# Table of density of states near the Fermi level and distance to the site's neighbours for point defects in crystals that contain germanium

The table below gives the density of states near the Fermi level and distance to the site's neighbours of 12 point defects in crystals that contain germanium, as calculated with PBEsol in GPAW 26.7.0.

| crystal | crystal structure | defect | DOS within 0.4 eV of the Fermi level (states/eV per atom) | mean distance to neighbours (Å) |
|---|---|---|---|---|
| Hf4Co7Ge6 | Im-3m | 25% Ti | 0.50 | 2.7254 |
| Hf2Ge | I4/mcm | 25% Zr | 0.46 | 3.1935 |
| SrPtGe3 | I4mm | 20% Ca | 0.32 | 3.3821 |
| Ge | Ia-3 | 6.25% Sb | 0.32 | 2.6902 |
| BaGe5 | Imma | 3.33% As | 0.30 | 2.6592 |
| WGe2 | I4/mmm | Sn-doped, cell of 27 atoms | 0.28 | 2.7734 |
| MoGe2 | I4/mmm | W-doped, +1% biaxial strain in the (001) plane, cell of 27 atoms | 0.25 | 2.7141 |
| WSiGe | I4mm | 20% Ta | 0.25 | 2.6826 |
| Si3Ge3SnC | Pm | 8.33% As | 0.19 | 2.4872 |
| Si2GeC | P6_3mc | 6.25% Ga | 0.18 | 2.1565 |
| Si4GeSn2C5 | P3m1 | 6.25% Bi | 0.15 | 2.3370 |
| SiGe3Sn2 | P3m1 | In-doped, cell of 24 atoms | 0.15 | 2.5758 |

A mean density of states near the Fermi level of 0.18 states/eV per atom is found for the 5 crystals that contain silicon, compared with 0.35 states/eV per atom for the rest. The density of states near the Fermi level and the distance to the site's neighbours broadly rise together: the crystals with a higher density of states near the Fermi level mostly have a larger distance to the site's neighbours. Against this tendency, Hf4Co7Ge6 with 25% Ti has a higher density of states near the Fermi level than SrPtGe3 with 20% Ca (0.50 states/eV per atom against 0.32 states/eV per atom) and still a smaller distance to the site's neighbours (2.7254 Å against 3.3821 Å).